The following table covers 6 iron-doped crystals that contain germanium. It shows their calculated gap between filled and empty levels, distance to the site's neighbours and change in volume per atom, obtained with r2SCAN in the unnamed plane-wave code.

| crystal | crystal structure | defect | gap between filled and empty levels (eV) | mean distance to neighbours (Å) | change in volume (%) |
|---|---|---|---|---|---|
| Zn2SiGeAs4 | I-4 | Fe-doped, cell of 32 atoms | 0.0 | 2.4022 | -0.4 |
| ZnGeAs2 | I-42d | Fe-doped, cell of 32 atoms | 0.0 | 2.3990 | -0.5 |
| Ge3N4 | P6_3/m | Fe-doped, cell of 42 atoms | 0.1 | 1.8575 | 0.3 |
| Ge | P6_3/mmc | Fe-doped, cell of 48 atoms | 0.5 | 2.3010 | -0.7 |
| Al2SiGeO7 | Cm | Fe-doped, cell of 44 atoms | 0.7 | 1.7537 | 1.2 |
| GeO2 | P3_121 | Fe-doped, cell of 27 atoms | 1.0 | 1.7705 | 1.5 |

The distance to the site's neighbours is largest for Fe-doped Zn2SiGeAs4 (2.4022 Å) and smallest for Fe-doped Al2SiGeO7 (1.7537 Å). Most crystals with a larger distance to the site's neighbours have a smaller gap between filled and empty levels. This is a tendency, not a strict rule. Fe-doped Ge and Fe-doped Ge3N4 go against this tendency. Fe-doped Ge has the larger distance to the site's neighbours of the two (2.3010 Å and 1.8575 Å), but its gap between filled and empty levels of 0.5 eV is larger than that of Fe-doped Ge3N4, which is 0.1 eV.